For 10 crystals of space group I4/mmm, the table reports effective hole mass and formation energy as obtained from calculations with PBEsol. These calculations were carried out in VASP.

```
crystal     hole mass (mₑ)  formation energy (eV/atom)
Li2Nb2PbO7             1.0                      −2.421
MgPb2SeS2              0.4                      −0.771
SrC2                   2.7                       0.087
MnIn2F4                1.1                      −1.834
Ag3BrCl2               0.5                      −0.401
SrO2                   2.3                      −2.003
Ba3Y2O5F2              1.1                      −3.394
Pb5Te4Se               0.1                      −0.394
Zr2Pb3O7               0.5                      −2.258
Sr3Ga2O6               1.1                      −2.513
```

The formation energy ranges from −3.394 eV/atom for Ba3Y2O5F2 to 0.087 eV/atom for SrC2. Within this table, the formation energy and the effective hole mass show no evident correlation. The mean formation energy is −2.518 eV/atom over the 5 crystals that contain oxygen. Over all other crystals it is −0.663 eV/atom.